For 9 crystals that contain molybdenum, the formation energy, Debye temperature and elastic constant C33 were calculated with MACE-MPA-0 in MACE, and the results are collected in the table.

| crystal | formation energy (eV/atom) | elastic Debye temperature (K) | C33 (GPa) |
|---|---|---|---|
| MnAl2Mo3 (P4mm) | -0.17 | 424.71 | 231.6 |
| MoSn2 (P6_222) | 0.22 | 283.88 | 234.8 |
| NbAlMo (P3m1) | -0.18 | 363.86 | 258.9 |
| NbIr2Mo5 (P-4m2) | -0.17 | 338.73 | 340.1 |
| Al2Mo (P6/mmm) | -0.14 | 430.35 | 369.6 |
| Al2FeCo4Mo (R-3m) | -0.26 | 416.79 | 390.9 |
| Ta2Co9Mo (R3m) | -0.16 | 448.10 | 407.6 |
| TiRu2Mo (P4/mmm) | -0.29 | 445.46 | 438.2 |
| TiMoC (P3m1) | -0.52 | 489.72 | 455.8 |

Among these crystals, the elastic constant C33 is highest for TiMoC and lowest for MnAl2Mo3, at 455.8 GPa and 231.6 GPa respectively. There is a tendency for a higher elastic constant C33 to go with a higher Debye temperature. NbIr2Mo5 and MnAl2Mo3 go against this tendency. The elastic constant C33 of NbIr2Mo5 is higher (340.1 GPa against 231.6 GPa), while its Debye temperature is lower: 338.73 K against 424.71 K. MnAl2Mo3 and MoSn2 have nearly the same elastic constant C33 (231.6 GPa and 234.8 GPa) but clearly different values of the Debye temperature: 424.71 K and 283.88 K.